Ionisation energy, surface energy, electron affinity and band gap across a set of films that contain aluminium

This table covers 7 films that contain aluminium. For each crystal it gives ionisation energy, surface energy, electron affinity and band gap. The values come from PBE calculations run in the unnamed plane-wave code.

```
crystal             crystal structure    film  ionisation energy (eV)  surface energy (J/m²)  electron affinity (eV)  band gap (eV)
Sc2AlN3(110)                   I4/mmm   8.8 Å                     3.6                    1.0                    2.83            0.8
Al2O3(10-11)                     R-3c   4.0 Å                     7.1                    1.9                    3.63            3.4
Al3InSb2P2(010)                    Cm   4.2 Å                     5.4                    0.5                    3.66            1.7
AlGa2In2Sb5(11-20)                R3m   9.0 Å                     4.6                    0.4                    3.90            0.7
Al2Ga2AsN3(010)                    Cm   8.4 Å                     4.9                    0.4                    3.93            0.9
Al5GaAs6(10-10)                  P31m  12.1 Å                     5.3                    0.6                    3.98            1.3
Al3AsN2(100)                     Imm2   4.9 Å                     5.1                    1.1                    4.09            1.0
```

Crystals with a larger band gap mostly have a higher ionisation energy as well. Compare Sc2AlN3(110) with AlGa2In2Sb5(11-20). The band gap is 0.8 eV for Sc2AlN3(110) and 0.7 eV for AlGa2In2Sb5(11-20), so it is larger for Sc2AlN3(110). The ionisation energy is 3.6 eV for Sc2AlN3(110) and 4.6 eV for AlGa2In2Sb5(11-20), which is lower for Sc2AlN3(110). For Al2O3(10-11), the ionisation energy is 7.1 eV. No other crystal in the table reaches this value. At the other end, Sc2AlN3(110) has the lowest ionisation energy, 3.6 eV.